Computed defect formation energy and maximum shift of a host atom across tellurium interstitials in crystals that contain tellurium

For 12 tellurium interstitials in crystals that contain tellurium, we calculated the defect formation energy and maximum shift of a host atom with rVV10 as implemented in the unnamed plane-wave code.

| crystal | crystal structure | defect | defect formation energy (eV) | max. shift of a host atom (Å) |
|---|---|---|---|---|
| WMoTe3S | P3m1 | Te interstitial, cell of 25 atoms | 4.163 | 0.510 |
| ZrTe2 | CdI2 type | Te interstitial, cell of 28 atoms | 2.982 | 0.393 |
| Mo4Te5S3 | Cm | Te interstitial, cell of 25 atoms | 2.884 | 2.019 |
| Hf2TeSeS2 | P3m1 | Te interstitial, cell of 25 atoms | 2.865 | 1.401 |
| Hf4TaTe4S6 | P-3m1 | Te interstitial, cell of 46 atoms | 2.830 | 0.637 |
| NbMoTe4 | P-6m2 | Te interstitial, cell of 25 atoms | 2.758 | 0.418 |
| HfPtTe2Se2 | P3m1 | Te interstitial, cell of 25 atoms | 2.715 | 0.341 |
| W2TeSe3 | P-3m1 | Te interstitial, cell of 37 atoms | 2.327 | 1.929 |
| Sc2Ge2Te5 | P-3m1 | Te interstitial, cell of 37 atoms | 2.269 | 0.283 |
| Ge8Te3Se3S2 | Pm | Te interstitial, cell of 33 atoms | 1.951 | 1.197 |
| Cr2SiGeTe6 | R3 | Te interstitial, cell of 31 atoms | 1.933 | 1.241 |
| MnBi2Te2Se2 | Cm | Te interstitial, cell of 29 atoms | 1.782 | 3.413 |

The highest defect formation energy in the table belongs to the Te interstitial in WMoTe3S, at 4.163 eV, and the lowest defect formation energy to the Te interstitial in MnBi2Te2Se2, at 1.782 eV. For these crystals, knowing the maximum shift of a host atom says little about the defect formation energy. The 3 crystals that contain molybdenum have a mean defect formation energy of 3.268 eV, compared with 2.406 eV for the others. Only neutral defects are treated. The energies assume that atoms are exchanged with the pure elements.